# Table of change in volume per atom, substitution energy and distance to the site's neighbours for strontium-doped crystals that contain oxygen

Calculated change in volume per atom, substitution energy and distance to the site's neighbours of 10 strontium-doped crystals that contain oxygen. Method MACE-MPA-0, program MACE 0.3.16.

```
crystal,crystal structure,defect,change in volume (%),substitution energy (eV),mean distance to neighbours (Å)
LuPO4,I4_1/amd,"Sr-doped, cell of 36 atoms",4.89,4.34,2.454
LaMg2TaO6,R-3,"Sr-doped, cell of 40 atoms",0.23,1.72,2.483
Ba3Zr2HfO9,P-3m1,"Sr-doped, cell of 30 atoms",-0.71,0.13,2.973
Ba3Hf2SnO9,P4/mmm,"Sr-doped, cell of 30 atoms",-0.77,0.04,2.938
Ba2ZrO4,I4/mmm,"Sr-doped, cell of 35 atoms",-0.82,0.02,2.856
Ba2HfTiO6,Fm-3m,"Sr-doped, cell of 40 atoms",-0.68,-0.13,2.874
BaTiO3,P4mm,"Sr-doped, cell of 40 atoms",-1.12,-0.27,2.838
NaScO2,R-3m,"Sr-doped, +4.5% biaxial strain in the (0001) plane, cell of 28 atoms",1.96,-0.82,2.526
CsOs2O6,Fd-3m,"Sr-doped, cell of 36 atoms",-1.84,-1.56,2.924
KNbO3,P4mm,"Sr-doped, cell of 40 atoms",-1.21,-2.73,2.837
```

Where substitution energy is higher, change in volume per atom is mostly larger as well. Sr-doped Ba3Hf2SnO9 and Sr-doped NaScO2 go against this. Sr-doped Ba3Hf2SnO9 has the higher substitution energy (0.04 eV against −0.82 eV) but a smaller change in volume per atom (−0.77 % against 1.96 %). Sr-doped LuPO4 has the highest substitution energy (4.34 eV), and Sr-doped KNbO3 has the lowest substitution energy (−2.73 eV).